SevenNet was used to calculate the density and volume per atom of 10 crystals that contain boron with SevenNet-l3i5, and the results were entered in the table. The mean atomic mass came from the formula alone and needed no calculation.

```
crystal     structure  density (g/cm³)  volume per atom (Å³)  mean atomic mass (u)
KMg2BO3F2         R32              2.0                 17.35                 20.50
RbInBP2HO9        P-1              3.6                 12.99                 27.87
NdB6            Pm-3m              4.9                 10.11                 29.87
B2SbAs          P-4m2              5.7                 15.85                 54.58
V3B2           P4/mbm              5.8                  9.90                 34.89
Ni6Si2B         P-62m              7.5                 10.27                 46.57
CoNi2RuB4          Pm              7.8                  8.58                 40.08
FeNi3B2          Fmm2              8.0                  8.74                 42.26
MnFeMo4B4        P4/m              8.5                 10.54                 53.78
TaB2           P6/mmm             12.1                  9.26                 67.52
```

A higher mean atomic mass mostly went together with a higher density. The tendency did not hold for B2SbAs and CoNi2RuB4. With a higher mean atomic mass (54.58 u against 40.08 u), B2SbAs nevertheless had the lower density of the two (5.7 g/cm³ against 7.8 g/cm³).

B2SbAs was the less dense of the two even though its atoms were heavier than those of CoNi2RuB4. The reason was that they took up more room, with a volume per atom of 15.85 Å³ against 8.58 Å³. TaB2 showed the highest density in the table (12.1 g/cm³), while the lowest density, 2.0 g/cm³, was found for KMg2BO3F2.